Calculated density of states near the Fermi level and maximum atomic spin moment for films that contain oxygen

For 8 films that contain oxygen, density of states near the Fermi level and maximum atomic spin moment were calculated with AM05 using SIESTA 5.4.2. The results are tabulated below. The underlying structures come from a prior relaxation with PBE.

```
crystal       crystal structure                    film  DOS within 0.2 eV of the Fermi level (states/eV per atom)  max. spin moment of an atom (μB)
TiVO4(100)                 Cmmm                   9.8 Å                                                       0.36                              0.99
V2SO3(100)                    –   9 Å, S at the surface                                                       0.43                              1.36
VO2(100)                      –   9 Å, O at the surface                                                       0.43                              1.33
V2SeO3(100)                   –  9 Å, Se at the surface                                                       0.46                              1.41
Cu3SO2(101)                   –   8 Å, S at the surface                                                       0.49                              0.24
Cu3SeO2(101)                  –  8 Å, Se at the surface                                                       0.50                              0.22
MoGeO4(010)                Cmmm                  13.4 Å                                                       0.51                              0.94
V2O3(0001)                 R-3c                   4.8 Å                                                       0.68                              2.17
```

The highest density of states near the Fermi level is found for V2O3(0001) and the lowest density of states near the Fermi level for TiVO4(100), at 0.68 states/eV per atom and 0.36 states/eV per atom. Across these crystals, the maximum atomic spin moment gives no clear indication of the density of states near the Fermi level.